The following 15 crystals that contain tellurium were calculated with r2SCAN in the unnamed code. The table gives their minimum direct gap and density. Some of these crystals exist only on paper. Calculations of this kind do not tell whether all of them can be made.

\begin{tabular}{lrrr}
\hline
crystal & structure & minimum direct gap (eV) & density (g/cm³) \\
\hline
SnTeO5 & Pnma & 0.18 & 4.30 \\
Ag2GeTeS2 & Imm2 & 0.40 & 5.26 \\
Ga2Te5 & I4/m & 1.36 & 5.62 \\
LiYTe2 & R3m & 2.35 & 3.90 \\
Cd4Te3Se & Pm & 0.93 & 5.63 \\
ZnPbTeSe & R3m & 1.61 & 5.87 \\
AuSbTe & C2/c & 0.62 & 8.69 \\
Li2CdSiTe4 & I-42m & 1.65 & 4.51 \\
Y4As2Te3 & P-43m & 0.30 & 4.30 \\
Zn3CdTe4 & Pmm2 & 1.53 & 5.64 \\
YBiTeO2 & I4mm & 1.81 & 7.71 \\
TlBiTe2 & R-3m & 0.66 & 7.78 \\
BaLiLaTeO6 & F-43m & 3.93 & 6.57 \\
LiInTe2 & I-42d & 1.91 & 4.69 \\
Sc2GeTe4 & I-4m2 & 0.51 & 5.47 \\
\hline
\end{tabular}

The minimum direct gap and the density show no clear relation in this table. Across the table, AuSbTe is at the top end of the density range with 8.69 g/cm³, and LiYTe2 is at the bottom end with 3.90 g/cm³.